Calculations with PBE in VASP gave the Debye temperature, lattice parameter a and Poisson's ratio of 10 crystals of space group P-4m2 that contain tellurium, which are listed here.

```
crystal,elastic Debye temperature (K),a (Å),Poisson's ratio
Zn4TeSeS2,282.8,4.04,0.2917
Zn2TeSe,239.3,4.22,0.2880
Mg4Te3S,212.0,4.48,0.3408
Cd2TeS,178.6,4.45,0.3485
Cd2TeSe,167.6,4.54,0.3427
ZnHgTeS,164.7,4.28,0.3627
HgZnTe2,163.6,4.52,0.3127
KNa3Te2,161.2,5.36,0.3163
CdHgTeS,155.9,4.46,0.3543
K3NaTe2,137.5,5.68,0.3333
```

K3NaTe2 shows the largest lattice parameter a, 5.68 Å, while Zn4TeSeS2 shows the smallest lattice parameter a, 4.04 Å. Where the Debye temperature is higher, the lattice parameter a is usually smaller. Mg4Te3S and ZnHgTeS run against this tendency: Mg4Te3S has the higher Debye temperature (212.0 K against 164.7 K), yet its lattice parameter a is larger (4.48 Å against 4.28 Å). The mean lattice parameter a is 4.26 Å among the 4 crystals that contain zinc and 4.83 Å among the others.